Point defects in crystals that contain silicon: maximum gap near the Fermi level and maximum atomic spin moment

The table we put together listed the maximum gap near the Fermi level and maximum atomic spin moment of 8 point defects in crystals that contain silicon, all calculated with HISS in the unnamed code. Before any of this, the crystal structures had been relaxed with r2SCAN.

| crystal | crystal structure | defect | max. gap near the Fermi level (eV) | max. spin moment of an atom (μB) |
|---|---|---|---|---|
| SiBiTe3 | – | Te-on-Bi antisite, sheet, cell of 30 atoms | 1.27 | 0.4 |
| SrSiO3 | C2/c | B-doped, cell of 30 atoms | 3.84 | 0.4 |
| MgSiN2 | Pna2_1 | B-doped, cell of 32 atoms | 4.74 | 0.5 |
| YSiTe3 | – | Si-on-Te antisite, sheet, cell of 40 atoms | 1.71 | 0.6 |
| Si3N4 | P31c | Zn-doped, cell of 28 atoms | 4.69 | 0.6 |
| SiGe3Sn2N8 | R3m | Ge vacancy, cell of 27 atoms | 0.68 | 0.7 |
| SiO2 | P4_12_12 | Pt-doped, cell of 24 atoms | 3.38 | 0.9 |
| SiC | P6_3mc | Cr-doped, cell of 48 atoms | 2.89 | 2.0 |

Knowing the maximum gap near the Fermi level of a crystal in this set told us little about its maximum atomic spin moment. Of all the crystals, B-doped MgSiN2 had the largest maximum gap near the Fermi level, 4.74 eV, and the Ge vacancy in SiGe3Sn2N8 had the smallest maximum gap near the Fermi level, 0.68 eV.